Below you will find 8 crystals that contain tungsten. Their mean nearest-neighbour distance and minimum optical phonon frequency were calculated with AM05, and VASP was the program used.

| crystal | structure | mean nearest-neighbour distance (Å) | min. optical phonon at Γ (cm⁻¹) |
|---|---|---|---|
| WSi2 | I4/mmm | 2.593 | 268.48 |
| TiAlRuW | F-43m | 2.675 | 58.74 |
| TiAlWMo | F-43m | 2.705 | 133.64 |
| TiTaAlW | F-43m | 2.746 | 138.91 |
| TiTaW2 | P4mm | 2.722 | 111.64 |
| W2MoSi6 | C222 | 2.550 | 157.37 |
| WO3 | ReO3 type | 1.904 | -279.50 |
| AlCu2W | P4/mmm | 2.546 | 133.83 |

A first guess might be that mean nearest-neighbour distance and minimum optical phonon frequency go together, but in this table they show no clear relation. Looking down the column, TiTaAlW has the largest mean nearest-neighbour distance in the table (2.746 Å), while WO3 has the smallest (1.904 Å). Here is a simple rule for reading the table: a negative phonon frequency is really an imaginary one. If such a value appears, the structure is not stable in this form.